### Table of density of states near the Fermi level, degree of spin polarisation near the Fermi level and net spin moment per atom for a set of crystals of space group P3m1

Calculations with r2SCAN in the unnamed plane-wave code have now been completed for 9 crystals of space group P3m1, and the table presents the resulting density of states near the Fermi level, degree of spin polarisation near the Fermi level and net spin moment per atom. Structural relaxation had been carried out in advance with PBEsol, and the resulting geometries were used as given. The mean atomic mass is included for reference. It is obtained from the formula and does not depend on the calculations.

```
crystal      DOS within 0.2 eV of the Fermi level (states/eV per atom)  degree of spin polarisation (%)  mean atomic mass (u)  net moment per atom (μB)
MgZnCuO3                                                           0.4                             91.8                 33.54                     0.166
GaCuO2                                                             0.3                             51.9                 41.32                     0.046
MnFeCo4Ni2                                                         0.7                             53.0                 57.99                     1.800
Co3Ni4Cu3                                                          0.7                             59.0                 60.22                     0.791
CoCu2Ag                                                            0.5                             41.4                 73.47                     0.478
NiCuAg                                                             0.6                             38.5                 76.70                     0.146
Mn3Co2PtSb3                                                        0.5                             57.8                 93.67                     1.155
Mn3Cu2PtSb3                                                        0.3                             14.3                 94.70                     1.511
CoRu6Mo3                                                           0.9                              0.7                 95.32                     0.180
```

Among all entries, the degree of spin polarisation near the Fermi level is highest for MgZnCuO3, with 91.8 %, and lowest for CoRu6Mo3, with 0.7 %. On the whole, mean atomic mass and degree of spin polarisation near the Fermi level move in opposite directions across the table, although individual crystals depart from this. One departure from the trend concerns Co3Ni4Cu3 and GaCuO2. With a mean atomic mass of 60.22 u, Co3Ni4Cu3 lies above GaCuO2 at 41.32 u, but its degree of spin polarisation near the Fermi level, 59.0 %, is higher than that of GaCuO2, 51.9 %. For Mn3Co2PtSb3 and CoRu6Mo3, the mean atomic masses agree closely, at 93.67 u and 95.32 u, whereas the degrees of spin polarisation near the Fermi level, 57.8 % and 0.7 %, are clearly distinct. Whether every one of these crystals can be prepared is not shown by calculations of this kind, and some exist only on paper.